**Crystals of space group R3m that contain carbon: band gaps**

We calculate the band gaps of 10 crystals of space group R3m that contain carbon. We use MS2 and run the calculations in GPAW 26.7.0. The table below shows the results. We take the structures as relaxed with r2SCAN. The column of mean atomic mass needs no calculation. The formula determines it.

<table>
<tr><th>crystal</th><th>band gap (eV)</th><th>mean atomic mass (u)</th></tr>
<tr><td>HfTaVC2</td><td>0.000</td><td>87</td></tr>
<tr><td>AuCSN</td><td>1.218</td><td>64</td></tr>
<tr><td>GeSiC2</td><td>0.613</td><td>31</td></tr>
<tr><td>NaCNO</td><td>4.824</td><td>16</td></tr>
<tr><td>AgCSN</td><td>2.372</td><td>41</td></tr>
<tr><td>TaNbVC2</td><td>0.000</td><td>70</td></tr>
<tr><td>TiVCN</td><td>0.000</td><td>31</td></tr>
<tr><td>TaMoSiC</td><td>0.000</td><td>79</td></tr>
<tr><td>NbMoSiC</td><td>0.000</td><td>57</td></tr>
<tr><td>CuCSN</td><td>2.380</td><td>30</td></tr>
</table>

Crystals with a higher mean atomic mass mostly have a smaller band gap. An exception is AuCSN against TiVCN. Its mean atomic mass is higher (64 u against 31 u), yet its band gap is larger (1.218 eV against 0.000 eV). The mean band gap is 2.159 eV for the 5 crystals that contain nitrogen and 0.123 eV for all others.